This table holds 10 point defects in crystals that contain strontium. The maximum gap near the Fermi level and change in volume per atom shown for each were calculated with PBE in VASP 6.6.1.

| crystal | crystal structure | defect | max. gap near the Fermi level (eV) | change in volume (%) |
|---|---|---|---|---|
| Sr2HfO4 | Pbam | Ba-doped, cell of 28 atoms | 3.370 | 1.9 |
| Sr2CaO3 | P-3m1 | F-doped, −2.4% biaxial strain in the (0001) plane, cell of 24 atoms | 3.158 | 0.2 |
| SrHfO3 | Imma | Bi-doped, cell of 30 atoms | 3.093 | 0.9 |
| Ba2SrTi3O9 | Amm2 | Sc-doped, cell of 30 atoms | 2.287 | 1.3 |
| SrTiO3 | P4/mmm | Bi-doped, +1% biaxial strain in the (001) plane, cell of 30 atoms | 2.077 | -0.7 |
| SrSnO3 | cubic perovskite | Hf-doped, cell of 40 atoms | 1.698 | 0.2 |
| Sr2SeS | P4/mmm | Sb-doped, cell of 32 atoms | 1.682 | 1.7 |
| BaSrLiReO6 | F-43m | Tc-doped, cell of 40 atoms | 1.444 | -0.4 |
| SrMg2FeH8 | P-3m1 | Bi-doped, cell of 36 atoms | 0.863 | 5.0 |
| Sr2LaFeO6 | R-3 | Na-doped, cell of 30 atoms | 0.586 | -0.7 |

The change in volume per atom and maximum gap near the Fermi level columns show no clear relation to each other.